We calculated the minimum direct gap and electron affinity of 8 films with (110) faces with PBEsol, using VASP 6.6.1. The results are collected in the table. The crystal structures had been relaxed with LDA before these calculations.

```
crystal,crystal structure,film,minimum direct gap (eV),electron affinity (eV)
GaAs(110),Pa-3,12.2 Å,0.2,4.382
ZnGeAs2(110),–,"8 Å, As at the surface",0.9,4.582
Zn2Ge2As3P(110),–,"8 Å, P at the surface",0.9,4.649
AlAgTe2(110),I-42d,8.8 Å,1.5,3.987
TiO2(110),rutile,6.4 Å,2.4,5.077
ZrO2(110),I4_1/amd,7.0 Å,3.3,2.501
RbKCl2(110),P4/mmm,12.5 Å,5.0,1.066
SrF2(110),fluorite,12.0 Å,5.7,0.808
```

Of the crystals in the table, SrF2(110) had the largest minimum direct gap (5.7 eV) and GaAs(110) the smallest minimum direct gap (0.2 eV). On the whole, the electron affinity tended to be smaller where the minimum direct gap was larger. Comparing TiO2(110) with GaAs(110) gave an exception. TiO2(110) had a larger minimum direct gap, 2.4 eV against 0.2 eV, and still an electron affinity that was larger, 5.077 eV against 4.382 eV. We split the table into the 3 crystals that contain arsenic and the rest. Their mean minimum direct gaps were 0.7 eV and 3.6 eV.